## Crystals that contain molybdenum: minimum optical phonon frequency, formation energy, volume per atom and transverse speed of sound

For 10 crystals that contain molybdenum, the minimum optical phonon frequency, formation energy, volume per atom and transverse speed of sound were calculated with SevenNet-0, using SevenNet. The results are gathered in the table below.

| crystal | structure | min. optical phonon at Γ (cm⁻¹) | formation energy (eV/atom) | volume per atom (Å³) | transverse speed of sound (km/s) |
|---|---|---|---|---|---|
| RuW2MoC4 | Pmm2 | 54 | 0.1356 | 10.5 | 2.599 |
| AlCo2Mo | P4/mmm | 64 | −0.2204 | 12.3 | 2.222 |
| TaW2Mo | F-43m | 80 | −0.2252 | 16.5 | 1.604 |
| WMoSiN | Pmm2 | 86 | −0.2753 | 13.2 | 2.259 |
| Ti3Mo2 | R-3m | 82 | −0.3194 | 16.1 | 2.084 |
| VMo3Si4Ge4 | Imm2 | 94 | −0.3390 | 14.3 | 2.798 |
| W2MoSi5Ge | Cm | 70 | −0.3990 | 14.0 | 2.573 |
| WMo3N4 | C2/m | 75 | −0.4233 | 10.2 | 3.570 |
| TiMo2CN2 | P-6m2 | 111 | −0.6393 | 10.3 | 3.635 |
| ZrMoN2 | Pmm2 | 127 | −0.9099 | 11.2 | 3.679 |

The transverse speed of sound ranges from 1.604 km/s for TaW2Mo to 3.679 km/s for ZrMoN2. There is a tendency in the table for the volume per atom to be smaller where the transverse speed of sound is higher. VMo3Si4Ge4 and AlCo2Mo are one example that goes against this tendency. VMo3Si4Ge4 has the higher transverse speed of sound (2.798 km/s against 2.222 km/s), but its volume per atom is larger: 14.3 Å³ against 12.3 Å³. The 4 crystals that contain nitrogen have a mean transverse speed of sound of 3.286 km/s, while the others average 2.313 km/s.